# Crystals that contain aluminium: calculated Poisson's ratio and elastic constant C11

The following table gives the Poisson's ratio and elastic constant C11 for 11 crystals that contain aluminium. These values come from PET-OMat-S calculations carried out in UPET.

```
crystal                Poisson's ratio  C11 (GPa)
GaAlP2 (P-4m2)                  0.2429     151.64
Al2Ni3Cu3 (P-4m2)               0.3250     214.90
RbAlO2 (Fd-3m)                  0.2960     112.88
HfAlPd (half-Heusler)           0.4551     137.20
Ti4AlCN4 (R3m)                  0.2607     461.16
Al3NiPtRh (P4mm)                0.3547     216.40
Al2TeS2 (I4_1md)                0.2170      54.39
Al6PN5 (P3m1)                   0.2538     263.76
AlGa2In2N5 (I-4m2)              0.2669     282.58
AlCoCu2 (P3m1)                  0.3175     198.37
Al2FeRh (Heusler)               0.2686     314.12
```

Across these crystals, the elastic constant C11 does not follow the Poisson's ratio in any clear way. Crystals that contain nitrogen, 3 in number, have a mean elastic constant C11 of 335.83 GPa, whereas the others have one of 174.99 GPa.

These calculations do not establish that every listed crystal can be made. Some are known only on paper.